### Net spin moments per atom of crystals that contain iron: calculated values

In the table that follows, 15 crystals that contain iron are listed together with their net spin moments per atom. These values were not measured but calculated, with optB88-vdW in VASP. All structures used here had first been relaxed with PBE. The mean atomic mass was not a result of the calculations. It followed directly from the formula.

```
crystal              mean atomic mass (u)  net moment per atom (μB)
FeNiF4 (Cmmm)                       31.75                      0.39
Fe2O3 (R-3c)                        31.94                      0.40
V2FeAuO7 (C2)                       42.43                      0.45
La2AlFeO6 (C2/m)                    45.66                      0.50
LaYFe2O6 (P4/mmm)                   43.55                      0.54
CaLaFe2O6 (Fm-3m)                   38.67                      0.62
TiFe6Ge6 (P6/mmm)                   62.98                      0.73
HfFe6Ge6 (P6/mmm)                   73.03                      0.80
FeNi6Pt (P4/mmm)                    75.39                      0.83
FeCo6Ni5 (P3m1)                     58.58                      1.25
Fe2Co2N (P4/mmm)                    48.71                      1.52
Mn3Fe4Pt (P4/mmm)                   72.91                      1.78
Fe7Co5Ni2 (Cmmm)                    57.35                      2.07
MnFe4Co2Pt (P4/mmm)                 73.91                      2.08
Fe4Co3Pt (P4/mmm)                   74.41                      2.11
```

The mean atomic mass and the net spin moment per atom went largely together: a higher mean atomic mass usually came with a larger net spin moment per atom. One exception was HfFe6Ge6: its mean atomic mass was higher than that of Fe7Co5Ni2 (73.03 u against 57.35 u), yet its net spin moment per atom, 0.80 μB, was smaller than the 2.07 μB of Fe7Co5Ni2.